The table covers 10 crystals that contain titanium. Its columns give the volume per atom and density, as calculated with PBE in VASP. The mean atomic mass is not a calculated result. It follows from the chemical formula.

| crystal | volume per atom (Å³) | density (g/cm³) | mean atomic mass (u) |
|---|---|---|---|
| TiTaAlWC4 (P1) | 10.4 | 9.75 | 60.96 |
| Ti3TaGe8 (C222) | 16.2 | 7.73 | 75.47 |
| Ti4W (P-3m1) | 17.0 | 7.35 | 75.06 |
| Dy2Ti (antifluorite) | 30.3 | 6.81 | 124.29 |
| Ho4Ti (P-62m) | 35.9 | 6.55 | 141.52 |
| TiIn2Te3 (P6/mmm) | 35.4 | 5.16 | 110.05 |
| TiAl3Ni2 (P1) | 13.5 | 5.06 | 41.03 |
| TiSi (Pnma) | 14.9 | 4.23 | 37.98 |
| TiAl (CsCl type) | 16.2 | 3.84 | 37.42 |
| TiAsS3 (C2/m) | 24.5 | 2.96 | 43.79 |

Among these crystals, the volume per atom is largest for Ho4Ti and smallest for TiTaAlWC4. The values are 35.9 Å³ and 10.4 Å³. The volume per atom and the mean atomic mass tend to rise together. A larger volume per atom usually goes with a higher mean atomic mass. The tendency does not hold for TiAl and TiTaAlWC4. The volume per atom of TiAl is larger: 16.2 Å³ against 10.4 Å³. But its mean atomic mass is lower: 37.42 u against 60.96 u. TiAsS3 is another exception. Its volume per atom of 24.5 Å³ is larger than that of Ti3TaGe8 (16.2 Å³), yet its mean atomic mass of 43.79 u is lower than the 75.47 u of Ti3TaGe8.